**Calculated mean nearest-neighbour distance, formation energy and band gap of crystals that contain oxygen**

We look at the mean nearest-neighbour distance, formation energy and band gap of 9 crystals that contain oxygen. The numbers are calculated, not measured. The method is PBE+D3(BJ), and the program is Quantum ESPRESSO. The mean atomic mass follows from the formula, not from the calculations.

| crystal | structure | mean nearest-neighbour distance (Å) | mean atomic mass (u) | formation energy (eV/atom) | band gap (eV) |
|---|---|---|---|---|---|
| La2O3 | P6/mmm | 2.4568 | 65 | -3.2031 | 1.57 |
| KHg3O2 | Pmma | 2.3752 | 112 | -0.1410 | 0.00 |
| KBiO2 | P4mm | 2.3337 | 70 | -1.2449 | 0.79 |
| HgBiO2 | C2/m | 2.2193 | 110 | -0.7884 | 1.13 |
| ZnO | P4_2/mnm | 1.9511 | 41 | -1.3942 | 0.82 |
| Al2O3 | R-3 | 1.8551 | 20 | -2.9865 | 5.83 |
| Sb3As5O12 | P1 | 1.8544 | 47 | -1.1860 | 3.24 |
| SiO2 | rutile | 1.7685 | 20 | -2.7172 | 5.36 |
| H3OF | Pnma | 1.1122 | 8 | -1.3633 | 6.87 |

A higher mean atomic mass usually means a larger mean nearest-neighbour distance in this table. The link is a tendency, not an exact one. HgBiO2 and La2O3 do not fit the tendency. HgBiO2 has a higher mean atomic mass (110 u, against 65 u for La2O3). Its mean nearest-neighbour distance is smaller all the same (2.2193 Å, against 2.4568 Å). Band gaps calculated with PBE+D3(BJ) are usually smaller than measured ones.